The data set covers 17 crystals of four elements. For each of them the mean nearest-neighbour distance, transverse speed of sound and Poisson's ratio were calculated in MACE with MACE-MPA-0, and the results are listed in the table.

```
crystal	structure	mean nearest-neighbour distance (Å)	transverse speed of sound (km/s)	Poisson's ratio
CdHgC2O6	R-3	1.514	1.8	0.39
Ta2NbPN2	Pm	2.186	2.0	0.38
HfTi2WO8	Cm	1.918	2.7	0.37
CaTiSeO2	P3m1	2.173	3.0	0.33
TaWCN	Pmm2	2.197	3.0	0.33
Ti2Pt2SiGe	Pmn2_1	2.516	2.8	0.32
Li2NbCr3O8	R-3m	2.011	3.2	0.31
ZrVCo2Si2	Pmn2_1	2.395	3.5	0.31
Ba2SrBiP	P4/mmm	3.221	1.6	0.31
MnCo3Si3Pb	R3	2.355	2.6	0.29
Sr3Zr2RuO9	P4/mmm	2.208	3.8	0.28
NiSiBi2O6	R3	1.960	2.7	0.28
AlGaInN3	P3m1	1.955	3.8	0.28
ZrHfTiN3	P-3m1	2.212	3.9	0.28
TiAl8CoNi4	P2/m	2.450	3.9	0.27
HfTi2CN2	P3m1	2.167	4.6	0.24
Li2TaSbO6	R-3	2.000	3.9	0.22
```

Of all entries, Ba2SrBiP has the largest mean nearest-neighbour distance, at 3.221 Å, while CdHgC2O6 has the smallest mean nearest-neighbour distance, at 1.514 Å. In this table, the Poisson's ratio and the mean nearest-neighbour distance show no clear relation to each other.

Whether every crystal in this set can be made is not something these calculations reveal, and some of the structures exist only on paper.